**Calculated band gaps of crystals that contain oxygen**

The values below are calculated, not measured. They give the band gaps of 9 crystals that contain oxygen, from PBE runs in Elk. The mean atomic mass needs no calculation. The formula fixes it.

| crystal | band gap (eV) | mean atomic mass (u) |
|---|---|---|
| WO2 (rutile) | 0.00 | 72 |
| LaClO (P4/nmm) | 4.08 | 63 |
| TaAg2SbO6 (R-3) | 1.61 | 61 |
| YClO (P4/nmm) | 5.12 | 47 |
| RbLaTi2O6 (P4/mmm) | 1.73 | 42 |
| AlInO3 (R3c) | 2.29 | 38 |
| SrTiO3 (I4/mcm) | 1.89 | 37 |
| GeO2 (rutile) | 1.20 | 35 |
| SiO2 (rutile) | 5.02 | 20 |

For these crystals, the band gap and the mean atomic mass do not seem to be related. The band gap is largest for YClO (5.12 eV) and smallest for WO2 (0.00 eV). Compare YClO with SiO2. Their band gap is close, 5.12 eV and 5.02 eV. But the mean atomic mass is 47 u for YClO and 20 u for SiO2.